### Table of lattice parameter a and density of states near the Fermi level for crystals of the CsCl type

Below are the lattice parameter a and density of states near the Fermi level for 19 crystals of the CsCl type. I computed every value with PBE in CP2K 2026.2.

```
crystal  a (Å)  DOS within 0.2 eV of the Fermi level (states/eV per atom)
TaRu     3.167                                                      1.527
TiMo     3.170                                                      1.759
AgMo     3.227                                                      1.391
HfOs     3.252                                                      0.169
MgPt     3.181                                                      0.501
MgNi     3.073                                                      0.623
MgTa     3.346                                                      0.972
InBi     3.914                                                      0.619
ZnAu     3.186                                                      0.239
LaZn     3.788                                                      1.044
InRh     3.250                                                      0.582
MnHg     3.329                                                      0.667
ZnPt     3.082                                                      0.490
MnCo     2.852                                                      0.821
MgPd     3.211                                                      0.442
LaHg     3.929                                                      1.426
NiHg     3.161                                                      0.653
MgMo     3.261                                                      1.577
LiNi     2.820                                                      0.856
```

Of all rows, LaHg shows the largest lattice parameter a, at 3.929 Å. The smallest lattice parameter a belongs to LiNi, at 2.820 Å. I find no clear relation between the density of states near the Fermi level and the lattice parameter a in this table. The 3 crystals that contain nickel have a mean lattice parameter a of 3.018 Å, the others one of 3.322 Å.